Maximum zone-centre phonon frequency without LO shift, elastic constant C13 and volume per atom of crystals of space group I4/mmm

For 8 crystals of space group I4/mmm we now have maximum zone-centre phonon frequency without LO shift, elastic constant C13 and volume per atom, calculated at the EAM level in LAMMPS 22 Jul 2025. They are all in the table.

```
crystal     max. phonon at Γ, no LO shift (cm⁻¹)  C13 (GPa)  volume per atom (Å³)
Ni2Au                                      221.1        138                  13.0
TaPd8                                      182.2        168                  15.1
Ag3Au5                                     171.5        133                  16.8
TaPd3                                      188.4        172                  15.7
Al4CoNi2Pt                                 339.6        117                  13.5
Co3Pd2                                     285.3        171                  12.7
Ag5Pd3                                     201.4        115                  16.0
Co4Cu3Ag                                   277.3        114                  12.3
```

Roughly speaking, volume per atom runs against maximum zone-centre phonon frequency without LO shift: a higher maximum zone-centre phonon frequency without LO shift mostly goes with a smaller volume per atom. Al4CoNi2Pt and Co4Cu3Ag don't fit this. The maximum zone-centre phonon frequency without LO shift of Al4CoNi2Pt is higher (339.6 cm⁻¹ vs. 277.3 cm⁻¹), but its volume per atom of 13.5 Å³ is larger than the 12.3 Å³ of Co4Cu3Ag. Mean maximum zone-centre phonon frequency without LO shift: 300.7 cm⁻¹ for the 3 crystals that contain cobalt, 192.9 cm⁻¹ for all others. The maximum zone-centre phonon frequency without LO shift of Al4CoNi2Pt is highest in the table at 339.6 cm⁻¹, while that of Ag3Au5 is lowest at 171.5 cm⁻¹.